Calculations with PBE in Quantum ESPRESSO yield the formation energy, effective hole mass and band gap of the 12 crystals that contain magnesium in the table. Unlike the other columns, the mean atomic mass is fixed by the formula alone.

| crystal | mean atomic mass (u) | formation energy (eV/atom) | hole mass (mₑ) | band gap (eV) |
|---|---|---|---|---|
| MgZnCl4 (Cmmm) | 39 | -1.46 | 1.583 | 3.288 |
| MgHf2CdO6 (R3) | 59 | -2.83 | 1.549 | 3.490 |
| MgZn4SeS4 (R3m) | 49 | -0.88 | 0.588 | 1.705 |
| MgMnTe2 (R3m) | 84 | -0.48 | 0.279 | 0.636 |
| Mg2SO4 (P2/c) | 21 | -1.50 | 0.595 | 1.187 |
| Mg4PdO6 (R-3c) | 27 | -1.84 | 3.026 | 1.926 |
| Mg5Te2S3 (I-4m2) | 47 | -1.17 | 0.720 | 1.936 |
| MgMnSe2 (P-3m1) | 59 | -0.84 | 0.387 | 0.412 |
| MgZn3Cd3O7 (Cm) | 48 | -1.38 | 0.276 | 0.340 |
| SrLi8MgB4O12 (P2/m) | 15 | -2.40 | 5.935 | 4.589 |
| MgTlH3 (cubic perovskite) | 46 | 0.07 | 0.416 | 0.932 |
| Mg2Zn3Se2S3 (R3m) | 50 | -0.98 | 0.436 | 1.518 |

On the whole, the band gap rises with the effective hole mass, though not in every case. A counterexample is Mg4PdO6, whose effective hole mass of 3.026 mₑ is larger than the 1.549 mₑ of MgHf2CdO6, while its band gap, 1.926 eV, is smaller than the 3.490 eV found for MgHf2CdO6. In the table, the largest effective hole mass belongs to SrLi8MgB4O12 (5.935 mₑ) and the smallest effective hole mass to MgZn3Cd3O7 (0.276 mₑ). Averaged over the 5 crystals that contain oxygen, the effective hole mass is 2.276 mₑ, against 0.630 mₑ for the rest.